**Volume per atom and density of states near the Fermi level for crystals that contain nickel**

The data cover 8 crystals that contain nickel. Their volume per atom and density of states near the Fermi level were computed in the unnamed plane-wave code at the r2SCAN+rVV10 level.

```
crystal           volume per atom (Å³)  DOS within 0.2 eV of the Fermi level (states/eV per atom)
ZrNi5 (F-43m)                     12.0                                                        1.0
Ni2SiGe (P2_1/m)                  12.5                                                        0.3
NiPd5C2 (C2)                      12.4                                                        0.4
NiSe2 (P6_3/mmc)                  19.0                                                        0.5
NiSi (Pmmn)                       11.3                                                        0.3
Zn3Ni3Ge2 (Pmm2)                  12.5                                                        0.4
YNi2Si2 (I4/mmm)                  14.7                                                        0.6
CoNiSi4 (R-3m)                    12.6                                                        0.2
```

In this table, the density of states near the Fermi level does not follow the volume per atom in any clear way.